The following data cover 17 silicon vacancies. For each, the table gives the density of states near the Fermi level and outward shift of the neighbours, calculated with PBEsol in GPAW 26.7.0.

| crystal | crystal structure | defect | DOS within 0.4 eV of the Fermi level (states/eV per atom) | mean outward shift of neighbours (Å) |
|---|---|---|---|---|
| Si2Ge5C5 | Pm | Si vacancy (3-fold site), cell of 23 atoms | 0.16 | 0.00 |
| MoSiGe | Pnma | Si vacancy, cell of 23 atoms | 0.41 | 0.01 |
| Si4Ge3Sn2C3 | P3m1 | Si vacancy (site 2 of 4), cell of 35 atoms | 0.18 | -0.01 |
| Si3GeC2 | Pmm2 | Si vacancy (site 1 of 4), cell of 23 atoms | 0.14 | 0.02 |
| WSiC2 | R3m | Si vacancy, cell of 27 atoms | 0.38 | 0.28 |
| W2MoSi6 | Fmmm | Si vacancy (next to 1 Mo, 5 Si and 4 W), cell of 26 atoms | 0.35 | -0.01 |
| Si7C | P-43m | Si vacancy (next to 1 C), cell of 31 atoms | 0.23 | 0.39 |
| Si4Ge3C | R3m | Si vacancy (site 2 of 4), cell of 31 atoms | 0.21 | 0.22 |
| MoSi2 | I4/mmm | Si vacancy, cell of 26 atoms | 0.38 | 0.01 |
| Si3Ge4Sn | P3m1 | Si vacancy (site 1 of 3), cell of 31 atoms | 0.19 | -0.14 |
| Ti4Si3Ge | P2/m | Si vacancy (site 2 of 3), cell of 31 atoms | 0.66 | -0.02 |
| HfSi | Pnma | Si vacancy, cell of 31 atoms | 0.41 | -0.03 |
| SiGe7 | R3 | Si vacancy, cell of 31 atoms | 0.23 | -0.38 |
| NbSiP | P4/nmm | Si vacancy, cell of 23 atoms | 0.35 | -0.04 |
| Si2GeC | P3m1 | Si vacancy (site 4 of 6), cell of 35 atoms | 0.16 | 0.46 |
| SiGe2Sn | R3m | Si vacancy, cell of 27 atoms | 0.22 | -0.53 |
| Al8Si3C3 | C2/m | Si vacancy (8-fold site), cell of 27 atoms | 0.25 | -0.23 |

The density of states near the Fermi level ranges from 0.14 states/eV per atom for the Si vacancy in Si3GeC2 to 0.66 states/eV per atom for the Si vacancy in Ti4Si3Ge. No clear connection between the outward shift of the neighbours and the density of states near the Fermi level can be seen in these data. Of the crystals listed, 8 contain carbon. Their mean density of states near the Fermi level is 0.21 states/eV per atom, while that of the others is 0.36 states/eV per atom.